Below are the density, band gap, volume per atom and effective hole mass of 15 crystals of space group P2/m. All values were calculated at the PBE+D3(BJ) level with VASP 6.6.1. Band gaps calculated with PBE+D3(BJ) are usually smaller than measured ones.

```
crystal	density (g/cm³)	band gap (eV)	volume per atom (Å³)	hole mass (mₑ)
AgAsH4O4	4.180	0.98	10.0	1.394
CaMgCl4	2.304	4.96	24.8	1.293
WMoTeSe3	8.515	0.69	20.9	1.093
MnPbI2Cl2	5.154	1.64	31.5	1.059
MgPb3I8	5.772	2.41	39.8	1.015
GeSn3S8	4.358	0.90	21.8	0.861
InAgI4	5.829	0.53	34.7	0.826
W2Se3S	9.148	0.82	19.3	0.804
SnPbI4	5.626	1.88	41.0	0.696
Hf3SnS8	5.748	0.44	21.9	0.649
ScAgI4	5.370	0.81	34.0	0.610
Al4Se3S3	3.710	0.56	19.7	0.573
ZrPtS4	5.829	0.59	19.7	0.528
ZrSn3S8	4.335	0.46	22.5	0.472
BiSbTeSeS	6.707	0.59	28.2	0.262
```

- The band gap ranges from 0.44 eV for Hf3SnS8 to 4.96 eV for CaMgCl4.
- The effective hole mass and the band gap broadly rise together. Crystals with a larger effective hole mass mostly also have a larger band gap.
- This does not hold for WMoTeSe3 and SnPbI4. Although the effective hole mass of WMoTeSe3 is larger (1.093 mₑ compared with 0.696 mₑ), its band gap is smaller (0.69 eV compared with 1.88 eV).